Calculated band gap and electron affinity of films with (11-20) faces

Using PBEsol+D3(BJ) in SIESTA, we calculate the band gap and electron affinity for each of 8 films with (11-20) faces. The table shows the values. A relaxation with PBEsol provides the crystal structures for these calculations.

| crystal | crystal structure | film | band gap (eV) | electron affinity (eV) |
|---|---|---|---|---|
| KSr2AsI2(11-20) | P-6m2 | 6.7 Å | 0.31 | 1.760 |
| NaAlO2(11-20) | R-3m | 7.2 Å | 2.93 | 1.857 |
| MgZnCd3Te5(11-20) | R3m | 6.8 Å | 1.89 | 3.392 |
| In5Sb3AsP(11-20) | R3m | 4.5 Å | 1.40 | 3.530 |
| Ga2AsP(11-20) | R3m | 3.9 Å | 1.71 | 3.593 |
| ZnSiCS(11-20) | R3m | 8.2 Å | 0.71 | 4.006 |
| InGaZnO4(11-20) | R3m | 6.6 Å | 1.69 | 4.689 |
| AlGaO3(11-20) | R3c | 4.9 Å | 2.02 | 4.788 |

Of all entries, AlGaO3(11-20) shows the largest electron affinity (4.788 eV) and KSr2AsI2(11-20) the smallest electron affinity (1.760 eV). The electron affinity does not follow the band gap in any clear way in this set. Among the crystals that contain gallium, 3 in all, the mean electron affinity is 4.357 eV. For the rest it is 2.909 eV.